Crystals of space group Pm-3m and their minimum optical phonon frequency, density, formation energy and density of states near the Fermi level

The minimum optical phonon frequency, density, formation energy and density of states near the Fermi level shown here for 9 crystals of space group Pm-3m were obtained by calculation, with PBE as the method and GPAW as the program.

```
crystal  min. optical phonon at Γ (cm⁻¹)  density (g/cm³)  formation energy (eV/atom)  DOS within 0.2 eV of the Fermi level (states/eV per atom)
Ti4C3N                            284.58             5.00                       -1.12                                                       0.22
Sc3AlC                            184.72             3.16                       -0.64                                                       0.20
LaB6                              182.88             4.73                       -0.56                                                       0.13
HfTa3C4                           147.51            13.87                       -0.75                                                       0.29
Sc3InN                            147.22             4.92                       -1.14                                                       0.49
MgNi3C                            137.95             6.33                       -0.16                                                       0.89
CdNi3C                            124.24             8.67                       -0.01                                                       0.84
Sc3CdC                            120.07             4.54                       -0.51                                                       1.28
Ti3AlGe                          -120.91             3.96                        0.26                                                       0.96
```

- No crystal in the table exceeds Ti4C3N in minimum optical phonon frequency, which reaches 284.58 cm⁻¹ there, and none falls below Ti3AlGe, at -120.91 cm⁻¹.
- There is an inverse tendency here: a higher density of states near the Fermi level usually comes with a lower minimum optical phonon frequency.
- Ti4C3N does not fit this tendency: its density of states near the Fermi level is higher than that of LaB6 (0.22 states/eV per atom against 0.13 states/eV per atom), yet its minimum optical phonon frequency is higher (284.58 cm⁻¹ against 182.88 cm⁻¹).
- The 6 crystals that contain carbon have a mean minimum optical phonon frequency of 166.51 cm⁻¹, the others one of 69.73 cm⁻¹.

PBE usually gives volumes slightly larger than measured, and so densities that are slightly too low. The negative entries here are not frequencies below zero in any physical sense. They mark imaginary frequencies, which show that this form of the structure is unstable.